**Table of density of states near the Fermi level, maximum shift of a host atom and outward shift of the neighbours for point defects in crystals that contain nitrogen**

I calculated the density of states near the Fermi level, maximum shift of a host atom and outward shift of the neighbours of 9 point defects in crystals that contain nitrogen with r2SCAN, using VASP, and collect the results in the table below.

```
crystal	crystal structure	defect	DOS within 0.4 eV of the Fermi level (states/eV per atom)	max. shift of a host atom (Å)	mean outward shift of neighbours (Å)
AlBSbN	P3m1	Al vacancy, cell of 35 atoms	0.09	0.420	0.420
YIn3N4	Pm-3m	N vacancy (next to 4 In and 2 Y), cell of 31 atoms	0.15	0.055	0.027
TaN	WC type	N vacancy, cell of 35 atoms	0.21	0.014	0.010
Hf4CN3	Pm-3m	Hf vacancy (next to 2 C and 4 N), cell of 31 atoms	0.21	0.081	0.078
Nb2VN3	R32	V vacancy, cell of 23 atoms	0.25	0.132	0.131
Ti5CN4	C2/m	Ti vacancy (next to 6 N), cell of 29 atoms	0.30	0.126	0.092
ZrTiCN	R3m	C vacancy, cell of 27 atoms	0.30	0.153	0.110
HfTiCN	I-4m2	C vacancy (next to 4 Hf and 2 Ti), cell of 31 atoms	0.33	0.176	0.083
HfTi2N3	P-3m1	N vacancy (next to 6 Ti), cell of 23 atoms	0.41	0.067	0.067
```

In this table I find no clear relation between the maximum shift of a host atom and the density of states near the Fermi level. I find a mean density of states near the Fermi level of 0.33 states/eV per atom for the 4 crystals that contain titanium, and of 0.18 states/eV per atom for the rest. The density of states near the Fermi level ranges from 0.09 states/eV per atom for the Al vacancy in AlBSbN to 0.41 states/eV per atom for the N vacancy in HfTi2N3.